Here we have 13 point defects in crystals that contain oxygen. Their maximum gap near the Fermi level and maximum atomic spin moment were computed with LDA, using SIESTA 5.4.2. The structures used here had already been relaxed with PBEsol.

| crystal | crystal structure | defect | max. gap near the Fermi level (eV) | max. spin moment of an atom (μB) |
|---|---|---|---|---|
| K2TaSbO6 | Fm-3m | middle pair of N dopants, cell of 40 atoms | 1.294 | 1.405 |
| HfGeO4 | P6_3mc | As-doped, cell of 36 atoms | 2.293 | 0.831 |
| ZrHfSi2O8 | I-4m2 | Si vacancy (site 2 of 2), cell of 35 atoms | 3.704 | 0.798 |
| Y2ScAlO6 | P-6m2 | H interstitial, cell of 31 atoms | 1.772 | 0.501 |
| ZrHfO4 | P-4m2 | 12.5% Ta, +1.2% biaxial strain in the (001) plane | 3.633 | 0.493 |
| Na2TaNbO6 | R-3 | Na-on-Nb antisite, cell of 40 atoms | 1.924 | 0.400 |
| MgZnO2 | Cm | Zn vacancy, +3% biaxial strain in the (11-20) plane, cell of 31 atoms | 1.965 | 0.326 |
| HfSiO4 | I4_1/amd | Au-doped, cell of 48 atoms | 3.732 | 0.301 |
| YSc2InO6 | R3 | In interstitial, cell of 41 atoms | 1.508 | 0.221 |
| SnSiO4 | I-4 | Bi-doped, cell of 30 atoms | 1.945 | 0.191 |
| ZnSnO3 | R32 | Bi-doped, cell of 40 atoms | 0.859 | 0.149 |
| ZnGa2O4 | spinel | Zn-on-Ga antisite, cell of 28 atoms | 2.134 | 0.112 |
| LiNbO3 | R3c | Li vacancy, cell of 39 atoms | 3.133 | 0.106 |

For these crystals, the maximum atomic spin moment does not follow the maximum gap near the Fermi level in any consistent way.